The table gives calculated values for 11 point defects in crystals that contain gallium. It shows the distance to the site's neighbours and change in volume per atom. We used PBE in GPAW for all of them.

| crystal | crystal structure | defect | mean distance to neighbours (Å) | change in volume (%) |
|---|---|---|---|---|
| LiYGa4 | P-6m2 | 25% Hf | 3.120 | -1.637 |
| Ga2CdTe4 | I-4 | Cu-doped, cell of 35 atoms | 2.609 | -2.241 |
| GaInAs2 | P-4m2 | 12.5% Ge | 2.558 | 0.206 |
| GaInP2 | P3m1 | Hg-doped, cell of 36 atoms | 2.572 | 0.955 |
| Ga3Sb2As | P3m1 | 25% Ge | 2.537 | -3.262 |
| Ga3Fe | P4_2/mnm | 12.5% Cu | 2.548 | 0.801 |
| Al2GaBAs4 | Pm | Si-doped, cell of 32 atoms | 2.481 | 2.669 |
| GaInSbAs | Pmm2 | 25% Ge | 2.660 | 1.329 |
| Al2GaInSb2As2 | Pm | Pb-doped, +1.2% biaxial strain in the (001) plane, cell of 32 atoms | 2.886 | 0.763 |
| Ga2CuAgSe4 | I-4 | Zn-doped, cell of 32 atoms | 2.532 | 0.284 |
| Ga7Te10 | R32 | Sb-doped, cell of 34 atoms | 2.672 | 1.899 |

In this table, the change in volume per atom and the distance to the site's neighbours do not seem to be related. In the table, the change in volume per atom ranges from -3.262 % for Ga3Sb2As with 25% Ge to 2.669 % for Si-doped Al2GaBAs4. So Si-doped Al2GaBAs4 has the largest change in volume per atom and Ga3Sb2As with 25% Ge the smallest change in volume per atom.